### Crystals of space group Cmc2_1: band gaps

This table covers 7 crystals of space group Cmc2_1. Its columns hold the band gaps, which we obtain from PBE calculations in CP2K. The structures come from an earlier relaxation with PBEsol. Unlike the other columns, the mean atomic mass is not a calculated result but follows from the formula.

\begin{tabular}{lrr}
\hline
crystal & band gap (eV) & mean atomic mass (u) \\
\hline
HfSiO4 & 4.811 & 45 \\
TaAlO4 & 3.261 & 45 \\
LiSi2N3 & 5.326 & 18 \\
NaSi2N3 & 4.366 & 20 \\
Li2SiO3 & 5.242 & 15 \\
Ag2GeS3 & 0.470 & 64 \\
TaVO4 & 0.543 & 49 \\
\hline
\end{tabular}

The band gap ranges from 0.470 eV for Ag2GeS3 to 5.326 eV for LiSi2N3. On the whole, the crystals with the higher mean atomic mass have the smaller band gap. Compare HfSiO4 and NaSi2N3. The mean atomic mass of HfSiO4 is higher, 45 u against 20 u, but its band gap is larger: 4.811 eV against 4.366 eV. The 4 crystals that contain silicon have a mean band gap of 4.936 eV, while the others average 1.425 eV.